We calculated the effective electron mass and band gap of 12 crystals of four elements with optB88-vdW, using SIESTA, and collected the results in the table. The crystal structures were relaxed beforehand with another method, PBE. The mean atomic mass is not a calculated result. It follows directly from the formula.

<table>
<tr><th>crystal</th><th>electron mass (mₑ)</th><th>band gap (eV)</th><th>mean atomic mass (u)</th></tr>
<tr><td>MgHgW2O8 (P2)</td><td>1.70</td><td>2.53</td><td>60</td></tr>
<tr><td>AlGa3In2P6 (Pm)</td><td>0.11</td><td>1.07</td><td>54</td></tr>
<tr><td>Al5In2BN8 (P3m1)</td><td>0.31</td><td>1.07</td><td>30</td></tr>
<tr><td>ScAl2Ga3N6 (Cm)</td><td>0.24</td><td>2.77</td><td>33</td></tr>
<tr><td>SrHf2PbO6 (I4mm)</td><td>0.42</td><td>3.32</td><td>75</td></tr>
<tr><td>AlGaInAs3 (Imm2)</td><td>0.03</td><td>0.30</td><td>73</td></tr>
<tr><td>AlGa2In3P6 (Pm)</td><td>0.09</td><td>1.01</td><td>58</td></tr>
<tr><td>MgCdW2O8 (P2)</td><td>2.31</td><td>2.98</td><td>53</td></tr>
<tr><td>ScGa2BN4 (Pm)</td><td>0.27</td><td>2.30</td><td>31</td></tr>
<tr><td>ScTaPb2O6 (Fm-3m)</td><td>0.28</td><td>2.57</td><td>74</td></tr>
<tr><td>NaPb2IO6 (Fm-3m)</td><td>0.85</td><td>2.39</td><td>66</td></tr>
<tr><td>AlGaInP3 (Imm2)</td><td>0.14</td><td>1.42</td><td>51</td></tr>
</table>

There is a clear tendency in the table. Crystals whose band gap is larger usually have an effective electron mass that is larger. One pair that goes against it is ScAl2Ga3N6 (band gap 2.77 eV, effective electron mass 0.24 mₑ) and Al5In2BN8 (band gap 1.07 eV, effective electron mass 0.31 mₑ). ScAl2Ga3N6 has the larger band gap, yet its effective electron mass is smaller. SrHf2PbO6 is another exception: its band gap is larger than that of MgHgW2O8 (3.32 eV against 2.53 eV), yet its effective electron mass is smaller (0.42 mₑ against 1.70 mₑ). SrHf2PbO6 has the largest band gap, 3.32 eV, and AlGaInAs3 the smallest, 0.30 eV.

Whether all of these crystals can be made is beyond what such calculations show, and some are only known on paper.